# Crystals with the rock-salt structure, calculated maximum zone-centre phonon frequency without LO shift and lattice parameter a

Logged here are 9 crystals with the rock-salt structure with their maximum zone-centre phonon frequency without LO shift and lattice parameter a, computed at the PBE level using VASP.

| crystal | max. phonon at Γ, no LO shift (cm⁻¹) | a (Å) |
|---|---|---|
| RbI | 64.81 | 7.4911 |
| ScTe | 194.31 | 5.8967 |
| ZnTe | 61.76 | 5.7711 |
| KF | 167.06 | 5.4213 |
| GdN | 126.91 | 4.9844 |
| TiC | 512.90 | 4.3342 |
| CoO | 174.07 | 4.2432 |
| NiO | 205.56 | 4.2130 |
| CrN | 220.46 | 4.1463 |

Taken across the table, the crystals with the higher maximum zone-centre phonon frequency without LO shift mostly show the smaller lattice parameter a. It does not hold for ScTe against GdN: maximum zone-centre phonon frequency without LO shift 194.31 cm⁻¹ against 126.91 cm⁻¹, but lattice parameter a 5.8967 Å against 4.9844 Å, so the lattice parameter a of ScTe is larger.

The same happens with TiC and NiO. With 512.90 cm⁻¹ for TiC against 205.56 cm⁻¹ for NiO, TiC has the higher maximum zone-centre phonon frequency without LO shift, and still its lattice parameter a (4.3342 Å) is larger than that of NiO (4.2130 Å). Of the crystals listed, TiC has the highest maximum zone-centre phonon frequency without LO shift, at 512.90 cm⁻¹, whilst ZnTe has the lowest, at 61.76 cm⁻¹.